This table presents the Fermi velocities of 13 crystals of space group P4mm. The values were computed with PBE using FLEUR. Before the calculations, the structures were relaxed with PBEsol. The mean atomic mass is not a result of the calculations but follows directly from the chemical formula.

```
crystal,mean Fermi velocity (×10⁵ m/s),mean atomic mass (u)
TiVMnFe,3.66,52.40
ScVMnCo,2.36,52.44
AlNiCuRu,2.62,62.57
ScNbMnCo,2.88,62.93
TiVMnRu,4.27,63.70
NiCu2Ag,5.21,73.41
CuBiO2,5.30,76.13
TiCoAg2,3.36,80.64
AlNiCuIr,3.19,85.36
ZnInCdNi,7.56,87.83
TiWGe2,4.89,94.24
ZnInCdPd,9.90,99.76
ZnInCdPt,10.25,121.92
```

A higher mean atomic mass is usually accompanied by a higher Fermi velocity in this table. An exception is ScNbMnCo compared with TiVMnFe. Its mean atomic mass is higher: 62.93 u versus 52.40 u. Its Fermi velocity is lower: 2.88 ×10⁵ m/s versus 3.66 ×10⁵ m/s. Of all the entries, ZnInCdPt shows the highest Fermi velocity (10.25 ×10⁵ m/s) and ScVMnCo the lowest (2.36 ×10⁵ m/s). A steady rise in the Fermi velocity is seen down the group in the series ZnInCdNi 7.56 ×10⁵ m/s, ZnInCdPd 9.90 ×10⁵ m/s, ZnInCdPt 10.25 ×10⁵ m/s. Those 3 crystals in the table that contain indium average 9.24 ×10⁵ m/s in Fermi velocity, while the others average 3.77 ×10⁵ m/s.